**The distance to the site's neighbours, change in volume per atom and substitution energy of phosphorus-doped crystals**

The following table gathers calculated distance to the site's neighbours, change in volume per atom and substitution energy for 18 phosphorus-doped crystals. The calculations were performed in SevenNet 0.13.0 at the SevenNet-l3i5 level.

| crystal | crystal structure | defect | mean distance to neighbours (Å) | change in volume (%) | substitution energy (eV) |
|---|---|---|---|---|---|
| Si4GeSnC4 | Cm | P-doped, cell of 30 atoms | 1.853 | -0.505 | 1.0 |
| LiBeAs | P4/nmm | P-doped, cell of 24 atoms | 2.201 | -1.103 | -0.4 |
| Si4SnC5 | R3m | P-doped, cell of 30 atoms | 2.230 | 3.221 | 0.6 |
| LaRh3B | Pm-3m | P-doped, cell of 40 atoms | 2.278 | 1.641 | -0.8 |
| Ga2Ag2TeS3 | C2 | P-doped, cell of 32 atoms | 2.390 | 0.108 | 1.0 |
| InAgO2 | R-3m | P-doped, cell of 28 atoms | 2.428 | 3.695 | 3.3 |
| SiGe3 | C2/m | P-doped, +1% biaxial strain in the (11-20) plane, cell of 32 atoms | 2.452 | 0.044 | 0.1 |
| Hf2InC | P6_3/mmc | P-doped, cell of 32 atoms | 2.455 | 2.174 | -0.1 |
| YGaO3 | Pnma | P-doped, cell of 40 atoms | 2.460 | 3.873 | 6.2 |
| In2CdO4 | spinel | P-doped, cell of 28 atoms | 2.473 | 3.364 | 3.9 |
| Ta3Nb3B4C2 | P-3m1 | P-doped, cell of 36 atoms | 2.473 | 2.347 | -0.1 |
| TaInS2 | P-6m2 | P-doped, cell of 36 atoms | 2.483 | 0.257 | 1.1 |
| Ge3TeSeS | Cm | P-doped, cell of 24 atoms | 2.492 | -1.913 | 0.8 |
| Zr3InN2 | P6_3/mmc | P-doped, cell of 36 atoms | 2.506 | 2.055 | 1.4 |
| Ta2Si | antifluorite | P-doped, cell of 24 atoms | 2.565 | -0.785 | -1.1 |
| Sr2Sc2As2C | P-6m2 | P-doped, cell of 28 atoms | 2.627 | 5.232 | -2.8 |
| SiGeSn2 | P3m1 | P-doped, cell of 32 atoms | 2.670 | -0.154 | 0.1 |
| Hf2SN2 | P6_3/mmc | P-doped, cell of 30 atoms | 2.948 | -0.045 | 1.5 |

One looks in vain here for a systematic link between the change in volume per atom and the substitution energy. The substitution energy ranges from -2.8 eV for P-doped Sr2Sc2As2C to 6.2 eV for P-doped YGaO3. Each defect is treated as neutral, with its energy referred to the pure elements as the source or sink of atoms.